All values in the table were calculated with PET-OMAD-S using UPET 0.3.1. They cover the Grüneisen parameter, lattice parameter a and Poisson's ratio of 10 crystals with the Heusler structure.

| crystal | Grüneisen parameter at 300 K | a (Å) | Poisson's ratio |
|---|---|---|---|
| YAu2Sn | 2.65 | 6.93 | 0.4261 |
| ZrInAu2 | 2.57 | 6.71 | 0.4088 |
| YInPd2 | 2.50 | 6.69 | 0.3725 |
| HfInPd2 | 2.57 | 6.51 | 0.3774 |
| HfInCu2 | 2.08 | 6.32 | 0.3296 |
| LiPd2Sn | 2.17 | 6.25 | 0.4291 |
| Zn2AgAu | 2.88 | 6.24 | 0.3988 |
| ScGaCu2 | 2.14 | 6.10 | 0.3535 |
| ZrAlNi2 | 2.19 | 6.05 | 0.3873 |
| AlGaCo2 | 1.80 | 5.66 | 0.2900 |

Of all entries, the Poisson's ratio is highest for LiPd2Sn, at 0.4291, and lowest for AlGaCo2, at 0.2900. The Poisson's ratio follows the Grüneisen parameter in most cases: a larger Grüneisen parameter, a higher Poisson's ratio. HfInPd2 has a larger Grüneisen parameter than LiPd2Sn, 2.57 against 2.17, but a lower Poisson's ratio, 0.3774 against 0.4291. This runs against the trend. Splitting the table into the 3 crystals that contain gold and the rest gives mean Poisson's ratios of 0.4112 and 0.3628.